I ran PBE calculations in VASP for 16 crystals that contain strontium. The table gives their maximum zone-centre phonon frequency without LO shift and birefringence. The mean atomic mass is simply taken from the composition.

| crystal | max. phonon at Γ, no LO shift (cm⁻¹) | birefringence, extraordinary less ordinary index | mean atomic mass (u) |
|---|---|---|---|
| Sr2H3I (P-3m1) | 923.26 | -0.052 | 51 |
| SrHfAl2O6 (P4/mmm) | 834.10 | -0.179 | 42 |
| RbSrLaWO6 (F-43m) | 830.61 | 0.000 | 59 |
| Sr2MgWO6 (I4/m) | 812.04 | 0.014 | 48 |
| Sr2ZrHfO6 (P4/mmm) | 805.67 | 0.001 | 54 |
| BaSrHfTiO6 (F-43m) | 784.66 | 0.000 | 55 |
| Sr2ZrTiO6 (I4/m) | 781.62 | 0.017 | 41 |
| Sr2HfSnO6 (I4/m) | 765.88 | 0.028 | 57 |
| SrSnO3 (cubic perovskite) | 652.94 | 0.000 | 51 |
| SrTiO3 (cubic perovskite) | 508.82 | 0.000 | 37 |
| SrCaF4 (P4/mmm) | 361.51 | 0.000 | 34 |
| Sr3CaF8 (Pm-3m) | 354.58 | 0.000 | 38 |
| BaSr3F8 (Pm-3m) | 343.20 | 0.000 | 46 |
| SrMgI4 (R-3m) | 258.26 | -0.090 | 103 |
| SrCl2 (rutile) | 222.87 | 0.034 | 53 |
| SrCl2 (fluorite) | 170.85 | 0.000 | 53 |

The maximum zone-centre phonon frequency without LO shift ranges from 170.85 cm⁻¹ for SrCl2 (fluorite) to 923.26 cm⁻¹ for Sr2H3I. Sorting by maximum zone-centre phonon frequency without LO shift doesn't bring the birefringence into any clear order. One limit applies to the whole list. The calculations do not show whether the crystals can be made, and some are only on paper.